## Lattice parameter a, density and minimum direct gap of crystals of space group Fm-3m

Listed below are 10 crystals of space group Fm-3m together with their lattice parameter a, density and minimum direct gap. All values were calculated with HSE06 using the unnamed plane-wave code.

| crystal | a (Å) | density (g/cm³) | minimum direct gap (eV) |
|---|---|---|---|
| CaSiF6 | 7.89 | 2.463 | 9.669 |
| CaZrF6 | 8.55 | 2.610 | 9.319 |
| CaSnF6 | 8.45 | 3.004 | 8.098 |
| SrGeF6 | 8.43 | 3.045 | 8.678 |
| Ba2LaTaO6 | 8.68 | 7.010 | 4.989 |
| Ba2TaAsO6 | 8.27 | 7.347 | 3.360 |
| Ba2ZnWO6 | 8.12 | 7.689 | 4.637 |
| Ba2TaInO6 | 8.29 | 7.769 | 5.969 |
| Ba2TaBiO6 | 8.59 | 7.965 | 3.707 |
| ScTaPb2O6 | 8.12 | 9.127 | 3.650 |

In general, the minimum direct gap is smaller where the density is higher. This does not hold for every pair. Ba2TaInO6 has a higher density than Ba2TaAsO6 (7.769 g/cm³ against 7.347 g/cm³), but a larger minimum direct gap (5.969 eV against 3.360 eV). The 6 crystals that contain oxygen have a mean density of 7.818 g/cm³, the others one of 2.780 g/cm³.

Calculations of this kind do not show whether all of these crystals can be made. Some of them exist only on paper.